### Calculated distance to the site's neighbours, change in volume per atom and maximum gap near the Fermi level of point defects in crystals that contain lithium

The table below lists the distance to the site's neighbours, change in volume per atom and maximum gap near the Fermi level of 9 point defects in crystals that contain lithium, all calculated with PBEsol in VASP.

| crystal | crystal structure | defect | mean distance to neighbours (Å) | change in volume (%) | max. gap near the Fermi level (eV) |
|---|---|---|---|---|---|
| LiBO2 | I-42d | 12.5% Zn | 1.8587 | 6.3 | 6.14 |
| LiH | I4/mmm | Pb-doped, −1% biaxial strain in the (001) plane, cell of 54 atoms | 2.3127 | 6.2 | 0.62 |
| LiInSi2O6 | C2/c | Sb-doped, cell of 40 atoms | 1.9727 | 2.3 | 1.46 |
| LiInO2 | I4_1/amd | 25% Mg | 2.1350 | 2.0 | 1.38 |
| Li4NF | I4_1/a | C-doped, cell of 48 atoms | 2.1385 | 1.7 | 1.29 |
| Li3Ag3BrCl5 | P3m1 | Au-doped, cell of 36 atoms | 2.7720 | −0.1 | 1.00 |
| RbLi2H3 | P-3m1 | 12.5% Mg | 2.0655 | −0.2 | 2.33 |
| LiNbO3 | R3c | Mo-doped, cell of 40 atoms | 1.9554 | −0.4 | 2.53 |
| LiAgP2S6 | C2 | 16.7% As | 2.2043 | −0.5 | 0.52 |

The largest maximum gap near the Fermi level in the table is that of LiBO2 with 12.5% Zn, at 6.14 eV. At the other end stands LiAgP2S6 with 16.7% As, with 0.52 eV. On the whole, the distance to the site's neighbours decreases as the maximum gap near the Fermi level increases. Not every pair follows this. Although Au-doped Li3Ag3BrCl5 has a larger maximum gap near the Fermi level than LiAgP2S6 with 16.7% As (1.00 eV against 0.52 eV), its distance to the site's neighbours is larger (2.7720 Å against 2.2043 Å).